Point defects in crystals that contain silicon, with computed maximum gap near the Fermi level and substitution energy

The following values of maximum gap near the Fermi level and substitution energy were computed for 10 point defects in crystals that contain silicon. All calculations were performed with PBEsol in SIESTA 5.4.2.

| crystal | crystal structure | defect | max. gap near the Fermi level (eV) | substitution energy (eV) |
|---|---|---|---|---|
| Mg2SiO4 | P-3m1 | N-doped, cell of 42 atoms | 3.2 | 5.157 |
| Si3Ge7 | R3m | P-doped, cell of 30 atoms | 0.2 | 0.616 |
| SiO2 | C2/c | Al-doped, cell of 24 atoms | 5.4 | 2.326 |
| ZnSiN2 | R3m | Ga-doped, −1.6% biaxial strain in the (0001) plane, cell of 28 atoms | 1.1 | 0.913 |
| Si | diamond | P-doped, cell of 32 atoms | 0.5 | 0.149 |
| TiSiC2 | P3m1 | Nb-doped, cell of 48 atoms | 0.5 | 1.002 |
| SiC | wurtzite | B-doped, cell of 36 atoms | 1.8 | 2.190 |
| SnSiO4 | C222_1 | Bi-doped, cell of 24 atoms | 1.8 | 2.328 |
| VCoSi | I-4m2 | Nb-doped, −1% biaxial strain in the (001) plane, cell of 24 atoms | 0.5 | 0.034 |
| HfSi2SnO8 | I-4m2 | Al-doped, cell of 36 atoms | 2.6 | 2.307 |

A tendency can be seen in the table: where the maximum gap near the Fermi level is larger, the substitution energy is usually higher too. The trend does not hold for Nb-doped VCoSi and P-doped Si3Ge7: although Nb-doped VCoSi has the larger maximum gap near the Fermi level of the two (0.5 eV against 0.2 eV), its substitution energy of 0.034 eV is lower than the 0.616 eV of P-doped Si3Ge7. Of the crystals listed, Al-doped SiO2 has the largest maximum gap near the Fermi level (5.4 eV), while P-doped Si3Ge7 has the smallest maximum gap near the Fermi level (0.2 eV). The 4 crystals that contain oxygen have a mean maximum gap near the Fermi level of 3.2 eV, whereas the mean for the others is 0.8 eV.